Density and volume per atom for a set of crystals that contain fluorine

The table covers 13 crystals that contain fluorine. Their density and volume per atom were not measured but calculated, using PBE as implemented in VASP.

```
crystal     structure  density (g/cm³)  volume per atom (Å³)
Mg6F            Pm-3m              0.9                 42.38
Tb2PbF         P6/mmm              6.9                 32.56
BaNaF        P6_3/mmc              3.6                 27.22
Ba2NF          P4/mmm              5.4                 23.62
CaF       zinc blende              2.2                 22.16
DyMgF        P6_3/mmc              5.3                 21.62
Zr3Bi2F3          R32              8.0                 19.32
TiBrF3         I4/mcm              3.3                 18.80
Na3SF              P1              2.2                 17.94
Sc3SiF       P6_3/mmc              3.6                 16.63
Al3Si2F        P6/mmm              2.6                 16.53
As3F           I4/mmm              6.1                 16.46
HfOF2          P4/mmm              7.8                 12.32
```

Across these crystals, the volume per atom and the density varied without any clear relation to each other. To convert to g/cm³, the ratio of mean atomic mass (in u) to volume per atom (in Å³) was multiplied by 1.6605. This ratio is the density. The volume per atom was about the same for Al3Si2F (16.53 Å³) and As3F (16.46 Å³), while the density was not: 2.6 g/cm³ for Al3Si2F, 6.1 g/cm³ for As3F. Zr3Bi2F3 came out with the highest density (8.0 g/cm³), while Mg6F had the lowest (0.9 g/cm³).